For 14 films with (11-20) faces, the mean nearest-neighbour distance and minimum direct gap were calculated with r2SCAN+D3(BJ). The calculations were performed with the unnamed code, and the results are collected in the table.

```
crystal,crystal structure,film,mean nearest-neighbour distance (Å),minimum direct gap (eV)
RbSrCO3F(11-20),P-6m2,7.9 Å,1.836,4.2
MgZn2N2(11-20),P-3m1,9.9 Å,1.928,0.8
KYS2(11-20),R-3m,8.1 Å,2.754,2.9
NaAuSe(11-20),P6_3/mmc,8.8 Å,2.598,2.4
MgTiO3(11-20),R3c,7.6 Å,1.872,3.5
ZnAlInO4(11-20),R3m,4.9 Å,1.884,1.8
Ca2SF2(11-20),P-3m1,9.7 Å,2.377,3.6
Y2ScAlO6(11-20),P-6m2,3.5 Å,1.946,4.2
AlN(11-20),P6_3/mmc,8.3 Å,1.879,2.6
Zn2BeTeSe2(11-20),P3m1,9.9 Å,2.330,2.5
ScInCu2O4(11-20),P-3m1,4.9 Å,1.872,0.8
ZnCdSeS(11-20),R3m,12.0 Å,2.396,1.9
GaHgSbTe(11-20),R3m,8.9 Å,2.657,1.2
LiTaO3(11-20),R3c,7.7 Å,1.896,3.6
```

Of the crystals listed, KYS2(11-20) has the largest mean nearest-neighbour distance (2.754 Å) and RbSrCO3F(11-20) the smallest mean nearest-neighbour distance (1.836 Å). The minimum direct gap does not follow the mean nearest-neighbour distance in any clear way for these crystals. For ScInCu2O4(11-20) and LiTaO3(11-20), nearly identical mean nearest-neighbour distances (1.872 Å vs 1.896 Å) are accompanied by distinctly different minimum direct gaps (0.8 eV vs 3.6 eV).